**Crystals of space group C222 and their mean nearest-neighbour distance and formation energy**

In this section we compare 10 crystals of space group C222. With MACE-MPA-0 in MACE, we calculate their mean nearest-neighbour distance and formation energy, which the table lists. The formula of each crystal fixes its mean atomic mass, so this column is not a result of the calculations.

| crystal | mean nearest-neighbour distance (Å) | formation energy (eV/atom) | mean atomic mass (u) |
|---|---|---|---|
| ZrHfTi2O8 | 2.0085 | -3.388 | 41 |
| Mg12Co5Ni | 2.6393 | 0.004 | 36 |
| Ti2CrSi6 | 2.4915 | -0.475 | 35 |
| NbAl6Mo2 | 2.6610 | -0.232 | 50 |
| Al8NiCuIr2 | 2.5375 | -0.526 | 60 |
| Zr2Ni2PtRuSi4 | 2.4440 | -0.830 | 71 |
| Ta4Al11Pt | 2.6621 | -0.382 | 76 |
| Ta2CrSi6 | 2.5218 | -0.405 | 65 |
| AlGa2P3 | 2.3820 | -0.496 | 43 |
| Ta4Al11Ni | 2.6407 | -0.319 | 67 |

The mean nearest-neighbour distance ranges from 2.0085 Å for ZrHfTi2O8 up to 2.6621 Å for Ta4Al11Pt. As a rule, the table shows a higher formation energy for crystals whose mean nearest-neighbour distance is larger. Compared with Mg12Co5Ni, Ta4Al11Pt goes against the trend. It has a larger mean nearest-neighbour distance, 2.6621 Å instead of 2.6393 Å, and still its formation energy of -0.382 eV/atom is lower than the 0.004 eV/atom of Mg12Co5Ni.